### Table of formation energy and bulk modulus for crystals that contain mercury

This table holds the formation energy and bulk modulus that I calculated for 11 crystals that contain mercury. The calculations were done with PET-MAD-S 1.6 in UPET.

| crystal | formation energy (eV/atom) | bulk modulus (GPa) |
|---|---|---|
| Hg2PbP2 (P-4m2) | 0.315 | 64.74 |
| Hg5TeSe4 (I-4m2) | −0.244 | 44.17 |
| HgSe (zinc blende) | −0.258 | 45.97 |
| Zn3Hg3Te4Se2 (Cm) | −0.422 | 44.97 |
| HgCdSe2 (P-4m2) | −0.510 | 46.89 |
| AlInHgTe2S2 (C2) | −0.628 | 31.91 |
| Mg2Cd2HgTe5 (R3m) | −0.709 | 36.70 |
| Zn2Cd2HgS5 (R3m) | −0.753 | 62.82 |
| MgZn3HgSe5 (R3m) | −0.844 | 53.91 |
| SrHgBr3 (R3c) | −1.581 | 25.51 |
| CaHgF4 (P4/nmm) | −2.953 | 92.57 |

The largest value of bulk modulus in this set, 92.57 GPa, is that of CaHgF4. The smallest, 25.51 GPa, is that of SrHgBr3. No clear connection between the formation energy and the bulk modulus shows up in these results. I separated the 4 crystals that contain tellurium from the rest. Their mean bulk modulus is 39.44 GPa, that of the rest 56.06 GPa.